For 8 films that contain selenium, the electron affinity, ionisation energy and minimum direct gap were computed at the r2SCAN+D3(BJ) level in GPAW 26.7.0 and are listed here. The crystal structures had been relaxed with PBEsol before these calculations.

| crystal | crystal structure | film | electron affinity (eV) | ionisation energy (eV) | minimum direct gap (eV) |
|---|---|---|---|---|---|
| ZnSe(110) | zinc blende | 15.9 Å | 3.731 | 5.947 | 2.216 |
| ZnCd2SeS2(100) | I-4m2 | 8.1 Å | 3.974 | 5.944 | 1.971 |
| Cd2SeS(110) | – | 9 Å, S at the surface | 4.288 | 6.099 | 1.811 |
| CdSe(110) | – | 9 Å, Se at the surface | 4.190 | 5.976 | 1.786 |
| NaBiSe2(11-20) | R3m | 9.8 Å | 3.744 | 5.403 | 1.703 |
| ZnHgSeS(11-20) | P3m1 | 8.0 Å | 4.199 | 5.883 | 1.684 |
| Cd2TeSe(110) | – | 9 Å, Te at the surface | 3.810 | 5.440 | 1.630 |
| GaCuSe2(110) | I-42d | 7.9 Å | 3.847 | 5.292 | 1.445 |

On the whole, the ionisation energy tended to be higher where the minimum direct gap was larger. An exception to this was found in ZnSe(110) compared with Cd2SeS(110): 2.216 eV against 1.811 eV for the minimum direct gap, which is larger for ZnSe(110), but 5.947 eV against 6.099 eV for the ionisation energy, which is lower for ZnSe(110).